What follows is a table of 14 films that contain platinum. For each, the work function, density of states near the Fermi level and surface energy come from calculations with r2SCAN, carried out in the unnamed plane-wave code.

```
crystal         crystal structure    film  work function (eV)  DOS within 0.2 eV of the Fermi level (states/eV per atom)  surface energy (J/m²)
Pt3W(100)                  I4/mmm   3.9 Å                5.58                                                       0.77                  2.226
PtRh(10-10)                  R-3m   3.9 Å                5.28                                                       1.77                  2.219
MgNbPt2(110)               P4/mmm  10.1 Å                4.42                                                       0.58                  2.055
Cu4Pt(001)                   Immm  13.0 Å                4.31                                                       0.38                  1.954
Mg2TaPt3(101)              P4/mmm  11.1 Å                4.22                                                       0.42                  1.898
Al2Pt(311)           antifluorite  14.2 Å                4.41                                                       0.41                  1.844
InPt3(311)             Cu3Au type   6.0 Å                4.92                                                       0.76                  1.733
NiPtGe2(010)               Pmn2_1  16.7 Å                4.77                                                       0.40                  1.708
Al2Cu2Pt(001)                C2/m  17.8 Å                3.76                                                       0.28                  1.640
PtSi(001)                    Pnma  15.0 Å                4.87                                                       0.32                  1.617
Pt2Si3(0001)             P6_3/mmc   6.1 Å                4.23                                                       0.30                  1.280
YPt2Ge2(110)               P4/nmm   6.3 Å                4.32                                                       0.60                  1.200
BaPt4Si4(001)                I4/m   9.2 Å                4.03                                                       0.34                  1.088
AgPtBi2(10-10)              P-3m1  11.5 Å                4.14                                                       0.41                  0.622
```

Of all the crystals in the table, PtRh(10-10) has the highest density of states near the Fermi level, at 1.77 states/eV per atom, and Al2Cu2Pt(001) has the lowest, at 0.28 states/eV per atom. The density of states near the Fermi level and the work function are broadly linked, in that crystals with a higher density of states near the Fermi level mostly show a larger work function. The tendency does not hold everywhere. Compared with PtSi(001), Mg2TaPt3(101) has a higher density of states near the Fermi level (0.42 states/eV per atom against 0.32 states/eV per atom) but a smaller work function (4.22 eV against 4.87 eV). A further exception appears with YPt2Ge2(110) and NiPtGe2(010). The density of states near the Fermi level of YPt2Ge2(110) is higher, at 0.60 states/eV per atom compared with 0.40 states/eV per atom for NiPtGe2(010), but its work function, 4.32 eV, is smaller than that of NiPtGe2(010), which is 4.77 eV.